## Crystals that contain palladium compared by formation energy and volume per atom

We report formation energy and volume per atom of 7 crystals that contain palladium, all computed with SCAN using VASP.

<table>
<tr><th>crystal</th><th>structure</th><th>formation energy (eV/atom)</th><th>volume per atom (Å³)</th></tr>
<tr><td>AuPdSn8</td><td>C222</td><td>−0.13</td><td>24.4</td></tr>
<tr><td>TaPd</td><td>P4/nmm</td><td>−0.39</td><td>16.1</td></tr>
<tr><td>TaPd</td><td>R-3m</td><td>−0.14</td><td>16.0</td></tr>
<tr><td>PdIrGe</td><td>P4/nmm</td><td>−0.29</td><td>15.3</td></tr>
<tr><td>PdPt3Si3Ge</td><td>Pm</td><td>−0.73</td><td>15.0</td></tr>
<tr><td>PdPtSi</td><td>half-Heusler</td><td>−0.83</td><td>14.9</td></tr>
<tr><td>NiPdGe</td><td>P4/nmm</td><td>−0.51</td><td>13.3</td></tr>
</table>

Formation energy and volume per atom tend to increase together across the table. Compared with TaPd (P4/nmm), TaPd (R-3m) has a higher formation energy, −0.14 eV/atom against −0.39 eV/atom, but a smaller volume per atom, 16.0 Å³ against 16.1 Å³. Among these crystals, AuPdSn8 shows the highest formation energy and PdPtSi the lowest, with −0.13 eV/atom and −0.83 eV/atom.